Below are Young's modulus, formation energy, bulk modulus and minimum optical phonon frequency of 11 crystals of two elements. All values were calculated with r2SCAN using the unnamed plane-wave code.

| crystal | structure | Young's modulus (GPa) | formation energy (eV/atom) | bulk modulus (GPa) | min. optical phonon at Γ (cm⁻¹) |
|---|---|---|---|---|---|
| NbMo3 | P2/m | 280.12 | −0.07 | 247.9 | 175 |
| Ta2Mo3 | R-3m | 271.83 | −0.18 | 247.2 | 154 |
| TiMo3 | P2/m | 231.77 | −0.11 | 227.0 | 189 |
| Ti2N | rutile | 307.84 | −1.47 | 216.7 | 79 |
| Nb2O5 | Pmmn | 150.03 | −2.88 | 159.7 | 39 |
| Al2Pt | antifluorite | 121.12 | −0.97 | 141.9 | 238 |
| Ga2Au | antifluorite | 51.59 | −0.23 | 86.1 | 138 |
| SiGe | Cm | 151.66 | 0.03 | 84.5 | 66 |
| V2O5 | Pmmn | 88.96 | −2.47 | 65.7 | 66 |
| InAs | wurtzite | 72.17 | −0.39 | 56.7 | 42 |
| In3Pb | Cmmm | 14.42 | 0.00 | 42.0 | 16 |

A higher bulk modulus tends to go with a higher minimum optical phonon frequency in this set. Ta2Mo3 and Al2Pt go against this: Ta2Mo3 has the higher bulk modulus (247.2 GPa against 141.9 GPa), yet its minimum optical phonon frequency is lower, 154 cm⁻¹ against 238 cm⁻¹. Mean minimum optical phonon frequency: 173 cm⁻¹ for the 3 entries that contain molybdenum, 86 cm⁻¹ for the rest. The minimum optical phonon frequency is highest for Al2Pt at 238 cm⁻¹ and lowest for In3Pb at 16 cm⁻¹.